The table below lists the effective hole mass, effective electron mass and density of 13 crystals that contain tin, all calculated with SCAN in VASP.

```
crystal             hole mass (mₑ)  electron mass (mₑ)  density (g/cm³)
ZrTiSn2O6 (P4mm)              0.50                 1.0              5.8
TiGeSn2Se4S4 (C2)             0.80                 0.9              3.9
Ba2TiSnO6 (P4/mmm)            1.16                 0.4              6.7
SrAl2SnO6 (I-42m)             1.25                 0.4              5.8
Si3SnO8 (Immm)                1.34                 0.4              5.2
SiGeSn2Se4S4 (C2)             0.81                 0.4              3.9
Ba2ZrSnO6 (P4/mmm)            1.32                 0.3              6.7
HfSnO4 (P-4m2)                1.73                 0.3              8.9
Si5Sn (I-4m2)                 0.20                 0.3              3.2
Si13Sn (R3)                   0.23                 0.3              2.8
SiGeSn2O8 (Immm)              1.36                 0.3              6.3
SiGeSn2O8 (Pmmm)              1.71                 0.3              6.2
Si2SnPbO8 (Cmmm)              1.47                 0.2              6.9
```

Comparing the columns, crystals with a higher density mostly have a larger effective hole mass as well. A departure from this is found for Ba2TiSnO6 and Si3SnO8. Although the density of Ba2TiSnO6 is higher (6.7 g/cm³ versus 5.2 g/cm³), its effective hole mass is smaller (1.16 mₑ versus 1.34 mₑ). Likewise, compare Ba2ZrSnO6 with SiGeSn2O8 (Pmmm). Although Ba2ZrSnO6 has the higher density of the two (6.7 g/cm³ against 6.2 g/cm³), its effective hole mass is smaller (1.32 mₑ against 1.71 mₑ). If we pick out the 9 crystals that contain oxygen, their mean density is 6.5 g/cm³, compared with 3.5 g/cm³ for the remaining ones. If we sort by density, HfSnO4 comes out on top with 8.9 g/cm³ and Si13Sn ends up last with 2.8 g/cm³.